Using PBE+U in VASP 6.6.1, we calculated the maximum atomic spin moment and volume per atom of 15 crystals that contain gadolinium, and the results are listed below. Unlike the other columns, the mean atomic mass comes straight from the formula rather than from the calculations.

\begin{tabular}{lrrrr}
\hline
crystal & structure & max. spin moment of an atom (μB) & volume per atom (Å³) & mean atomic mass (u) \\
\hline
NaGdSi2O6 & P-1 & 6.84 & 14.86 & 33.2 \\
Gd2Mn2O5 & Pbam & 6.83 & 14.38 & 56.0 \\
BaGd2Ta2O9 & Aea2 & 6.84 & 14.53 & 68.4 \\
GdMoC2 & Pnma & 6.88 & 13.38 & 69.3 \\
Gd3Ni13C2 & P6/mmm & 6.93 & 12.90 & 69.9 \\
CaGd2HgO5 & I4/mcm & 6.84 & 15.07 & 70.6 \\
LaGd2Ni9 & R-3m & 6.95 & 14.87 & 81.8 \\
GdPd9P5 & P6\_3/mmc & 6.96 & 16.98 & 84.7 \\
GdAg3Br6 & R-3 & 6.86 & 30.13 & 96.0 \\
EuGdBr5 & C2/c & 6.86 & 30.09 & 101.2 \\
Gd6Zn4Pd13 & Im-3m & 6.92 & 19.20 & 112.5 \\
LiGd4Sn15 & R-3m & 6.94 & 26.51 & 120.8 \\
Gd4GaNi & F-43m & 7.07 & 25.66 & 126.2 \\
GdGaPt & Pnma & 6.92 & 20.28 & 140.7 \\
Gd3CoAu & C2/m & 7.09 & 25.20 & 145.5 \\
\hline
\end{tabular}

Of all entries, Gd3CoAu has the largest maximum atomic spin moment at 7.09 μB, and Gd2Mn2O5 has the smallest maximum atomic spin moment at 6.83 μB. In most cases, the crystals with a higher mean atomic mass also show a larger maximum atomic spin moment. Exceptions exist. For EuGdBr5, the mean atomic mass is 101.2 u and the maximum atomic spin moment 6.86 μB, for Gd3Ni13C2 they are 69.9 u and 6.93 μB, so the mean atomic mass of EuGdBr5 is higher while its maximum atomic spin moment is smaller. Splitting the table, the 4 entries that contain oxygen come out at a mean maximum atomic spin moment of 6.84 μB, compared with 6.94 μB for the remainder.